Computed volume per atom and density for crystals of three elements

The volume per atom and density of 11 crystals of three elements were computed at the PBE level with VASP. The table below gives the results.

| crystal | structure | volume per atom (Å³) | density (g/cm³) |
|---|---|---|---|
| ScAl3N4 | P3m1 | 11.1 | 3.39 |
| Ba2BiSb2 | Immm | 37.8 | 6.39 |
| NbCrC3 | P-6m2 | 9.9 | 6.04 |
| LaAl3N2 | P3m1 | 15.1 | 4.55 |
| HfIn2Se5 | P3m1 | 30.3 | 5.51 |
| TaAl2F | P6/mmm | 20.1 | 5.25 |
| Mg2CdO3 | P6/mmm | 11.8 | 4.89 |
| Hf2SeS3 | P-3m1 | 19.5 | 7.54 |
| Sr3Al2O | R-3m | 27.1 | 3.40 |
| AlB2As3 | P4/mmm | 19.4 | 3.91 |
| Al3Sb2P | P6/mmm | 26.1 | 3.77 |

No clear relation between the density and the volume per atom appeared in this table. The density equals the mean atomic mass divided by the volume per atom. With mass in u and volume in Å³, multiplying by 1.6605 gave g/cm³. ScAl3N4 and Sr3Al2O had nearly the same density (3.39 g/cm³ and 3.40 g/cm³) but clearly different volumes per atom (11.1 Å³ and 27.1 Å³). Hf2SeS3 had the highest density, at 7.54 g/cm³, and ScAl3N4 the lowest, at 3.39 g/cm³.